The table that follows gives calculated values of change in volume per atom and substitution energy for 14 tantalum-doped crystals that contain molybdenum. All calculations were run in VASP with PBEsol.

| crystal | crystal structure | defect | change in volume (%) | substitution energy (eV) |
|---|---|---|---|---|
| MgMoO4 | P2/c | Ta-doped, cell of 24 atoms | 1.3 | −0.628 |
| MnMoB2O6 | R-3 | Ta-doped, cell of 40 atoms | 1.2 | −3.126 |
| W3MoO12 | Pmm2 | Ta-doped, cell of 32 atoms | 0.9 | −0.591 |
| MoSiGe | I4mm | Ta-doped, cell of 27 atoms | 0.9 | 0.220 |
| W3MoSi8 | P2/m | Ta-doped, cell of 24 atoms | 0.9 | −0.110 |
| TiAl4Ag2Mo | P4/mmm | Ta-doped, cell of 32 atoms | 0.9 | 0.386 |
| W2MoN3 | P-6m2 | Ta-doped, cell of 24 atoms | 0.6 | −2.204 |
| WMo2 | I4/mmm | Ta-doped, cell of 27 atoms | 0.5 | −0.438 |
| Co2Mo | I4_1/amd | Ta-doped, −1.2% biaxial strain in the (001) plane, cell of 24 atoms | 0.4 | −0.769 |
| W7Mo | C2/m | Ta-doped, cell of 24 atoms | 0.4 | −0.499 |
| AlRu2Mo | Heusler | Ta-doped, cell of 32 atoms | 0.4 | −1.672 |
| W4MoN5 | P-6m2 | Ta-doped, cell of 40 atoms | 0.3 | −2.195 |
| Nb2MoN3 | P-6m2 | Ta-doped, cell of 24 atoms | 0.0 | 0.081 |
| Hf2MoSiC4 | P3m1 | Ta-doped, cell of 32 atoms | −0.9 | 0.487 |

No crystal in the table exceeds Ta-doped Hf2MoSiC4 in substitution energy (0.487 eV), and none falls below Ta-doped MnMoB2O6 (−3.126 eV). No clear relation between change in volume per atom and substitution energy emerges from this table. Averaged over the 3 crystals that contain silicon, the substitution energy is 0.199 eV, whereas the others average −1.060 eV. All defects considered here are neutral. Their energies are given for atoms exchanged with the pure elements.